The table below lists the Fermi velocity and lattice parameter a of 7 crystals with the fcc structure, all calculated with r2SCAN in the unnamed plane-wave code.

```
crystal  mean Fermi velocity (×10⁵ m/s)  a (Å)
Nb                                5.386   4.21
Al                               15.382   3.99
Co                                5.466   3.51
Pd                                2.938   3.91
Ag                               14.693   4.10
Ir                                8.159   3.84
Pt                                4.301   3.94
```

In this table, the lattice parameter a and the Fermi velocity show no clear relation. In this set, no crystal has a Fermi velocity above that of Al (15.382 ×10⁵ m/s), and none has one below that of Pd (2.938 ×10⁵ m/s).